The table below lists band gaps for 9 crystals that contain germanium, calculated with r2SCAN+rVV10 in VASP 6.6.1. All calculations use structures relaxed previously with PBEsol. Mean atomic mass comes from the formula alone, not from the calculations.

```
crystal      structure  mean atomic mass (u)  band gap (eV)
W10Si5Ge          Fmm2                128.22            0.0
NiIrSiGe            Pm                 87.91            0.0
SiGe3Sn2          P3m1                 80.57            0.0
TiTaSi3Ge         C222                 64.28            0.0
SnGeSiC         Pmn2_1                 57.86            0.3
SiGe               R3m                 50.36            0.7
HfSiGeN4    I2_12_12_1                 47.89            3.2
Al2Ga2GeO8        C2/m                 30.31            3.6
Si2GeN4             Pm                 26.40            4.3
```

There is an inverse tendency between band gap and mean atomic mass. Where the band gap is larger, the mean atomic mass is mostly lower.